Calculations with MACE-MPA-0 in MACE yield the surface energy and mean nearest-neighbour distance of 7 films with (010) faces that contain oxygen, which the table collects.

```
crystal,crystal structure,film,surface energy (J/m²),mean nearest-neighbour distance (Å)
MgSn2O3(010),P2_1/m,6.0 Å,0.526,2.0685
CrIn2TeO8(010),Cmmm,3.4 Å,0.657,1.9874
Y2ScNbO7(010),Cm,4.8 Å,1.336,1.9716
TiGeO4(010),Cmmm,16.3 Å,0.820,1.8945
Nb2O5(010),Pmmn,6.5 Å,0.698,1.8869
Ge2N2O(010),Cmc2_1,8.8 Å,1.437,1.7850
SiGeO4(010),P2_1/c,6.6 Å,0.963,1.7767
```

Of the crystals in the table, MgSn2O3(010) has the largest mean nearest-neighbour distance, 2.0685 Å, and SiGeO4(010) the smallest mean nearest-neighbour distance, 1.7767 Å. Crystals with a larger mean nearest-neighbour distance tend to have a lower surface energy, though not without exception. Y2ScNbO7(010) and Nb2O5(010) go against this tendency: Y2ScNbO7(010) has the larger mean nearest-neighbour distance of the two (1.9716 Å against 1.8869 Å), yet its surface energy, 1.336 J/m², is higher than that of Nb2O5(010), 0.698 J/m². Ge2N2O(010) and SiGeO4(010) have nearly the same mean nearest-neighbour distance, 1.7850 Å and 1.7767 Å, but clearly different surface energy: 1.437 J/m² against 0.963 J/m².